On the mean nearest-neighbour distance and formation energy of crystals of two elements

The following table gives calculated values of the mean nearest-neighbour distance and formation energy for 16 crystals of two elements. All calculations were carried out with PBE+D3(BJ) in Quantum ESPRESSO 7.5.

```
crystal	mean nearest-neighbour distance (Å)	formation energy (eV/atom)
SnC (P6_3/mmc)	2.0658	1.3127
BiI (zinc blende)	3.2155	0.4265
Ag2Hg (P6/mmm)	2.7769	0.0888
AuHg (NiAs type)	2.8028	0.0443
InN (zinc blende)	2.1730	0.0305
InTe (P-6m2)	2.8229	-0.2654
GaTe (P-6m2)	2.5617	-0.3063
BaTl2 (P6_3/mmc)	3.2686	-0.4176
SnS2 (P6_3mc)	2.5837	-0.5304
GaN (zinc blende)	1.9567	-0.5553
SbBr4 (Cmmm)	2.7041	-0.6862
CdI2 (P-3m1)	2.9981	-0.8644
CdI2 (R-3m)	2.9977	-0.8798
H2O (P4_2nm)	0.9989	-1.0330
H2O (Cmc2_1)	1.0167	-1.0806
CdBr2 (R-3m)	2.7945	-1.0826
```

In this table, knowing the mean nearest-neighbour distance of a crystal said little about its formation energy. Averaged over the 3 crystals that contain cadmium, the formation energy came to −0.9423 eV/atom, against −0.2286 eV/atom for the remaining crystals.